This entry gives refractive index and effective electron mass for 18 crystals that contain indium. The values come from r2SCAN calculations in the unnamed code.

| crystal | structure | long-wavelength refractive index | electron mass (mₑ) |
|---|---|---|---|
| InAlN2 | Cm | 2.359 | 0.188 |
| Al3GaIn2N6 | P3m1 | 2.320 | 0.204 |
| Al2GaInN4 | Pm | 2.268 | 0.215 |
| ScInN2 | R3m | 2.535 | 0.216 |
| AlIn3O6 | R3 | 2.033 | 0.237 |
| KMg2InS4 | I-42m | 2.032 | 0.284 |
| Ga3InTe2S4 | Cm | 2.395 | 0.284 |
| KInS2 | I4/mcm | 2.128 | 0.308 |
| In2TeS4 | I4/m | 2.635 | 0.316 |
| In2SiGeO7 | Cm | 1.842 | 0.322 |
| YSc2In2N5 | Imm2 | 2.890 | 0.326 |
| LiMg2InS4 | I-42m | 2.039 | 0.338 |
| Sc3In2N5 | Immm | 2.934 | 0.343 |
| Li2AlInSeS3 | P1 | 2.121 | 0.369 |
| YSc3InN5 | R3m | 2.984 | 0.392 |
| Sc4AlInN6 | C2/m | 2.853 | 0.434 |
| Sc3Ga2InN6 | P3m1 | 2.901 | 0.511 |
| ScInW2O8 | P-3m1 | 1.850 | 1.218 |

Refractive index ranges from 1.842 for In2SiGeO7 to 2.984 for YSc3InN5. The refractive index does not follow the effective electron mass in any clear way in these data.

The mean refractive index is 1.908 over the 3 crystals that contain oxygen. Over the others it is 2.493. The effective electron mass is almost equal for In2SiGeO7 (0.322 mₑ) and YSc2In2N5 (0.326 mₑ). The refractive index is not: 1.842 against 2.890. Not every crystal here is known to be makeable. Some are only hypothetical.